**Crystals that contain oxygen: computed density and volume per atom**

We calculated the density and volume per atom of 15 crystals that contain oxygen. The method was PBE, and the program was the unnamed code. The results are in the table. We did not calculate the mean atomic mass. We read it off the chemical formula.

| crystal | density (g/cm³) | mean atomic mass (u) | volume per atom (Å³) |
|---|---|---|---|
| K3OF (Pm-3m) | 1.87 | 30.46 | 26.99 |
| Si3GeO8 (P-4m2) | 2.16 | 23.74 | 18.24 |
| K2Nb2O (P6/mmm) | 2.85 | 56.00 | 32.58 |
| SiO3 (ReO3 type) | 3.01 | 19.02 | 10.49 |
| Zn2SnO3 (P6/mmm) | 3.67 | 49.58 | 22.41 |
| Ga2O3 (Cc) | 4.28 | 37.49 | 14.56 |
| NaZrO2 (P-3m1) | 4.77 | 36.55 | 12.72 |
| SrTiO3 (I4/mcm) | 5.01 | 36.70 | 12.17 |
| MnO (I4/mmm) | 5.10 | 35.47 | 11.54 |
| Ge2SbO3 (P4/mmm) | 5.45 | 52.50 | 16.00 |
| SnTeO3 (R3c) | 5.58 | 58.86 | 17.51 |
| GeO2 (rutile) | 5.94 | 34.88 | 9.75 |
| Cd2BiO2 (P6/mmm) | 6.50 | 93.16 | 23.81 |
| Cd2BiO2 (P4mm) | 7.11 | 93.16 | 21.76 |
| CeHf3O8 (Cmmm) | 8.17 | 66.97 | 13.61 |

CeHf3O8 had the highest density in the table, 8.17 g/cm³. K3OF had the lowest, 1.87 g/cm³. Density and mean atomic mass tended to rise together. A higher density usually came with a higher mean atomic mass. Compare GeO2 with K2Nb2O. The density of GeO2 was 5.94 g/cm³, that of K2Nb2O was 2.85 g/cm³. The mean atomic mass came to 34.88 u and 56.00 u. So the mean atomic mass of GeO2 was lower, against the tendency. The atoms of K2Nb2O were heavier, yet K2Nb2O was the less dense crystal. Its atoms took up more room: 32.58 Å³ per atom against 9.75 Å³ for GeO2. Density is mean atomic mass over volume per atom. The extra room more than made up for the mass.